### Ionisation energy and band gap for a set of films that contain arsenic

Using r2SCAN+SOC in the unnamed code, we obtained the ionisation energy and band gap of 8 films that contain arsenic. The table shows them. The structures come from an earlier relaxation with r2SCAN.

| crystal | crystal structure | film | ionisation energy (eV) | band gap (eV) |
|---|---|---|---|---|
| SrCuAs(11-20) | P6_3/mmc | 8.4 Å | 3.5 | 0.8 |
| Sr2Au2AsP(11-20) | P-6m2 | 11.0 Å | 3.8 | 0.2 |
| BaHfAs2(11-20) | R-3m | 4.0 Å | 4.0 | 1.3 |
| Y4ScAs5(100) | I4/m | 9.0 Å | 4.1 | 0.2 |
| CuAsS(100) | Pnma | 16.9 Å | 4.4 | 0.2 |
| CuGeAsSe(11-20) | R3m | 7.9 Å | 5.1 | 0.4 |
| CuSiAsS(11-20) | R3m | 7.5 Å | 5.3 | 0.6 |
| CuPbAsO4(010) | P-1 | 11.4 Å | 5.7 | 2.1 |

Here, knowing the ionisation energy says little about the band gap.